The table below lists mean nearest-neighbour distance and density for 17 crystals of space group I4_1/amd, all calculated with CHGNet 0.3.0 in the chgnet package.

<table>
<tr><th>crystal</th><th>mean nearest-neighbour distance (Å)</th><th>density (g/cm³)</th></tr>
<tr><td>VO2</td><td>1.938</td><td>4.01</td></tr>
<tr><td>PdO2</td><td>2.010</td><td>5.86</td></tr>
<tr><td>Fe2PO5</td><td>1.729</td><td>3.95</td></tr>
<tr><td>GdVO4</td><td>1.844</td><td>5.29</td></tr>
<tr><td>CeO2</td><td>2.237</td><td>5.24</td></tr>
<tr><td>TiAl</td><td>2.749</td><td>3.77</td></tr>
<tr><td>Fe2AsO5</td><td>1.837</td><td>4.33</td></tr>
<tr><td>NbAl</td><td>2.771</td><td>5.88</td></tr>
<tr><td>TiO2</td><td>1.952</td><td>3.77</td></tr>
<tr><td>SnSiO4</td><td>1.730</td><td>5.23</td></tr>
<tr><td>SrSi2</td><td>2.676</td><td>3.42</td></tr>
<tr><td>ZrO2</td><td>2.100</td><td>4.58</td></tr>
<tr><td>GeO2</td><td>1.893</td><td>5.30</td></tr>
<tr><td>Al</td><td>2.721</td><td>2.37</td></tr>
<tr><td>Sn</td><td>3.157</td><td>6.54</td></tr>
<tr><td>Cu2OF2</td><td>1.924</td><td>3.62</td></tr>
<tr><td>NbO2</td><td>2.035</td><td>5.44</td></tr>
</table>

Sorting the table by mean nearest-neighbour distance does not bring the density into any clear order.